## Table of band gaps for crystals that contain zirconium

Values of band gaps for 15 crystals that contain zirconium follow. They were calculated with LDA in Quantum ESPRESSO 7.5. All calculations used structures relaxed earlier with r2SCAN+D3(BJ). The mean atomic mass requires no calculation, only the formula.

| crystal | band gap (eV) | mean atomic mass (u) |
|---|---|---|
| ZrHf2Te5S (Cm) | 0.000 | 124.25 |
| ZrGeTe4 (Cmc2_1) | 0.193 | 112.38 |
| ZrHfTaNbSe8 (P2/m) | 0.000 | 97.94 |
| ZrHfSnSe6 (P3m1) | 0.245 | 95.81 |
| ZrTeSe2 (Pm) | 0.000 | 94.19 |
| ZrSe2 (Pca2_1) | 0.532 | 83.06 |
| ZrSe2 (CdI2 type) | 0.215 | 83.06 |
| Zr2TeSeS2 (Pm) | 0.000 | 75.52 |
| ZrTaW2S8 (Pmm2) | 0.000 | 74.69 |
| ZrTeS2 (Pm) | 0.000 | 70.74 |
| ZrHfS4 (C2/m) | 0.781 | 66.33 |
| ZrHfSnS6 (P3m1) | 0.803 | 64.53 |
| ZrBrN (Pmmn) | 1.733 | 61.71 |
| ZrS2 (CdI2 type) | 0.742 | 51.78 |
| ZrF4 (Ccce) | 5.532 | 33.44 |

On the whole, the band gap is smaller where the mean atomic mass is higher. Compared with ZrTeS2, ZrHfSnSe6 has the higher mean atomic mass (95.81 u against 70.74 u), yet its band gap of 0.245 eV is larger than the 0.000 eV of ZrTeS2. Some of these crystals exist only on paper, and calculations of this kind do not show which can be made.